# Calculated band gap, effective hole mass and effective electron mass of crystals that contain antimony

Calculated values of band gap, effective hole mass and effective electron mass are reported here for 6 crystals that contain antimony. They were obtained with GPAW at the PBE+D3 level. The crystal structures had previously been relaxed with r2SCAN. The mean atomic mass is fixed by the chemical formula and is therefore not a result of the calculations.

\begin{tabular}{lrrrr}
\hline
crystal & band gap (eV) & mean atomic mass (u) & hole mass (mₑ) & electron mass (mₑ) \\
\hline
Al5Ga3Sb2As6 (Cm) & 0.73 & 64.82 & 0.155 & 0.08 \\
Al8In2Sb5P5 (Cm) & 0.53 & 60.46 & 0.320 & 0.38 \\
Al5Ga3Sb8 (Cm) & 0.50 & 82.38 & 0.106 & 0.05 \\
Na3Sb (P6\_3/mmc) & 0.46 & 47.68 & 0.196 & 0.07 \\
Al5Ga3Sb7As (P1) & 0.35 & 79.46 & 0.096 & 0.04 \\
Al5Ga3Sb3As5 (Cm) & 0.32 & 67.75 & 0.125 & 0.05 \\
\hline
\end{tabular}

- As a rule, though not in every case, the effective electron mass is larger for crystals whose effective hole mass is larger.
- Na3Sb and Al5Ga3Sb2As6 depart from this trend: Na3Sb has the larger effective hole mass (0.196 mₑ against 0.155 mₑ), yet its effective electron mass is smaller (0.07 mₑ against 0.08 mₑ).
- Across the table, the effective electron mass is largest for Al8In2Sb5P5 (0.38 mₑ) and smallest for Al5Ga3Sb7As (0.04 mₑ).
- The 3 crystals that contain arsenic have a mean effective electron mass of 0.06 mₑ, compared with 0.17 mₑ for the remainder.

It should be borne in mind that these calculations give no indication of whether every crystal listed can be synthesised. Some are known only as hypothetical structures.